Below are the shear modulus, volume per atom and Debye temperature of 9 crystals of three elements, all calculated in SIESTA at the AM05 level.

| crystal | shear modulus (GPa) | volume per atom (Å³) | elastic Debye temperature (K) |
|---|---|---|---|
| K4I3Cl (Pm-3m) | 6 | 42.817 | 142.1 |
| Hg3SeS2 (Imm2) | 19 | 26.316 | 177.2 |
| MgCd2Se3 (P6_3mc) | 15 | 28.412 | 195.8 |
| GaAlSb2 (R3m) | 31 | 29.362 | 273.3 |
| SrCu2S2 (I4/mmm) | 33 | 17.376 | 317.9 |
| GeSn2S3 (P-3m1) | 37 | 22.603 | 320.6 |
| RbNa3F4 (Pm-3m) | 23 | 16.309 | 364.6 |
| MgZnO2 (P3m1) | 42 | 12.042 | 461.7 |
| SrCaO2 (R-3m) | 68 | 15.374 | 524.7 |

Where the Debye temperature is higher, the volume per atom tends to be smaller. GaAlSb2 goes against this: its Debye temperature is higher than that of Hg3SeS2 (273.3 K against 177.2 K), yet its volume per atom is larger (29.362 Å³ against 26.316 Å³).